A comparison of band gap, surface energy and ionisation energy in films with (100) faces

The table gives calculated values of the band gap, surface energy and ionisation energy for 9 films with (100) faces. The calculations were done in Quantum ESPRESSO with PBE.

| crystal | crystal structure | film | band gap (eV) | surface energy (J/m²) | ionisation energy (eV) |
|---|---|---|---|---|---|
| Ba3SrBi2(100) | Immm | 5.3 Å | 0.18 | 0.3 | 2.13 |
| Al4GaP5(100) | I-4m2 | 5.8 Å | 0.46 | 0.9 | 5.57 |
| AuPS4(100) | I-4 | 6.6 Å | 1.07 | −0.2 | 6.21 |
| Cd4HgS5(100) | I-4m2 | 8.4 Å | 1.33 | 0.3 | 5.88 |
| AlGa2P3(100) | Cmc2_1 | 17.5 Å | 1.59 | 0.6 | 5.43 |
| NbVO5(100) | Pmn2_1 | 9.3 Å | 1.75 | 0.5 | 6.78 |
| MgZnO2(100) | Pmn2_1 | 6.6 Å | 2.22 | 1.1 | 5.78 |
| AlGaO3(100) | C2/m | 17.9 Å | 3.11 | 0.4 | 7.07 |
| MgTa2O6(100) | P4_2/mnm | 7.2 Å | 3.18 | 1.0 | 8.00 |

MgTa2O6(100) has the largest band gap in the table (3.18 eV), while the smallest band gap belongs to Ba3SrBi2(100) (0.18 eV). Crystals with a larger band gap mostly have a higher ionisation energy as well, although this is a tendency and not a strict rule. AlGa2P3(100) and AuPS4(100) go against this tendency. AlGa2P3(100) has the larger band gap of the two (1.59 eV against 1.07 eV), but its ionisation energy (5.43 eV) is lower than that of AuPS4(100) (6.21 eV).